**Summary of effective electron mass and minimum direct gap in crystals that contain germanium**

For 6 crystals that contain germanium, we calculated the effective electron mass and minimum direct gap with GLLB-SC, using GPAW, and collect the results here. Structural relaxation was done separately, with PBE+D3(BJ). The mean atomic mass column is taken from the formulas rather than computed.

| crystal | structure | electron mass (mₑ) | mean atomic mass (u) | minimum direct gap (eV) |
|---|---|---|---|---|
| ZrGeTe4 | Cmc2_1 | 0.30 | 112 | 0.504 |
| GePbAsP | R3m | 0.35 | 96 | 0.915 |
| GeSn3Se4S4 | P3m1 | 0.51 | 73 | 1.108 |
| SiGeAs2Cl2 | C2 | 0.88 | 54 | 1.977 |
| HfTi2GeO8 | Pmm2 | 0.62 | 40 | 4.332 |
| Si4GeC7 | P-6 | 0.15 | 22 | 1.050 |

Looking across the table, minimum direct gap and effective electron mass mostly move together, a larger minimum direct gap usually meaning a larger effective electron mass. HfTi2GeO8 runs against this trend: its minimum direct gap is larger than that of SiGeAs2Cl2 (4.332 eV against 1.977 eV), yet its effective electron mass, at 0.62 mₑ, is smaller than the 0.88 mₑ of SiGeAs2Cl2. Whether every one of these crystals can actually be made is not settled by such calculations. Some of them exist only on paper.